For 14 crystals that contain selenium we calculated the band gap and formation energy with PBEsol in Quantum ESPRESSO 7.5. The values are set out in the following table.

| crystal | structure | band gap (eV) | formation energy (eV/atom) |
|---|---|---|---|
| NbCuSe3 | C2/m | 0.0 | -0.36 |
| Cu4SeSO2 | P2_1 | 0.0 | -0.32 |
| Ba2NiPtSe6 | P-3m1 | 0.0 | -0.91 |
| Cd2Hg3Te2Se3 | R3m | 0.0 | -0.27 |
| CaH2Se3CCl | C2/m | 0.0 | -0.47 |
| NiPdTe2Se2 | P2/m | 0.0 | -0.29 |
| HgSnSe2 | P-4m2 | 0.0 | -0.12 |
| Cr2CdSe4 | spinel | 0.2 | -0.51 |
| Zr3HfSe8 | P-4m2 | 0.3 | -1.09 |
| ZnPb3Se2S2 | Cm | 0.7 | -0.43 |
| ZnCd3Se2S2 | Cmm2 | 0.8 | -0.61 |
| Ba4Se3O | Pm-3m | 1.3 | -1.99 |
| LiInSe2 | I-42d | 1.6 | -0.84 |
| ZnBe3Se4 | P3m1 | 2.4 | -0.73 |

A larger band gap tends to go with a lower formation energy, although not in every case. ZnPb3Se2S2 and Ba2NiPtSe6 are an exception: the band gap of ZnPb3Se2S2 is larger (0.7 eV against 0.0 eV), but its formation energy of -0.43 eV/atom is higher than that of Ba2NiPtSe6 (-0.91 eV/atom). At the top of the range for formation energy is HgSnSe2, with -0.12 eV/atom. At the bottom is Ba4Se3O, with -1.99 eV/atom.